Defect formation energy and gap between filled and empty levels in a set of point defects in crystals that contain germanium

Here are defect formation energy and gap between filled and empty levels for 10 point defects in crystals that contain germanium. Every value was calculated with r2SCAN, using GPAW 26.7.0.

```
crystal    crystal structure                                              defect  defect formation energy (eV)  gap between filled and empty levels (eV)
SiGeSn2                P-4m2                        Si vacancy, cell of 31 atoms                          1.54                                       0.0
Si5GeSn6                  Cm                   Li interstitial, cell of 25 atoms                         −0.14                                       0.0
Si11Ge3                   Cm         Si vacancy (site 9 of 11), cell of 55 atoms                          3.65                                       0.0
Si5GeN8                   Pm          Si vacancy (site 3 of 5), cell of 27 atoms                         11.87                                       0.0
Mg2Ge           antifluorite                 Ge-on-Mg antisite, cell of 24 atoms                          1.13                                       0.0
Ru4SiGe3                  R3                 Ge-on-Si antisite, cell of 32 atoms                          0.64                                       0.2
Si3Ge4Sn               P-43m                 Sn-on-Si antisite, cell of 32 atoms                          0.09                                       0.5
Si5Ge                     Cm  Ge-on-Si antisite (site 5 of 10), cell of 36 atoms                          0.18                                       0.6
Zr2SiGeO8                I-4   Ge-on-Zr antisite (site 2 of 2), cell of 24 atoms                          8.24                                       2.7
Mg4SiGeO8               P3m1           O vacancy (site 4 of 4), cell of 27 atoms                          4.46                                       3.5
```

There's no obvious connection between gap between filled and empty levels and defect formation energy in these numbers.

Defect energies are for the neutral state, taking the pure elements as the source and sink of atoms.